Computed Young's modulus, bulk modulus and Debye temperature across crystals of two elements

The Young's modulus, bulk modulus and Debye temperature of 9 crystals of two elements were computed in VASP 6.6.1 at the PBEsol level and are listed here.

```
crystal    structure  Young's modulus (GPa)  bulk modulus (GPa)  elastic Debye temperature (K)
CrN           I4/mmm                  366.9                 276                            766
NiB             Cmcm                  308.3                 283                            669
AlN              R3m                  300.7                 202                            919
NbMo2         P4/mmm                  265.8                 248                            423
NbMo            Cmme                  234.8                 229                            399
BaSe       rock salt                   57.6                  40                            213
InBi     zinc blende                   37.1                  36                            141
LiLa          P4/mmm                   30.4                  25                            180
GeO2              P1                   23.9                  31                            214
```

The bulk modulus ranges from 25 GPa for LiLa to 283 GPa for NiB. Where the bulk modulus is higher, the Young's modulus is usually higher too. Compare NiB with CrN: the bulk modulus is 283 GPa against 276 GPa, while the Young's modulus is 308.3 GPa against 366.9 GPa, so NiB has the lower Young's modulus despite the higher bulk modulus.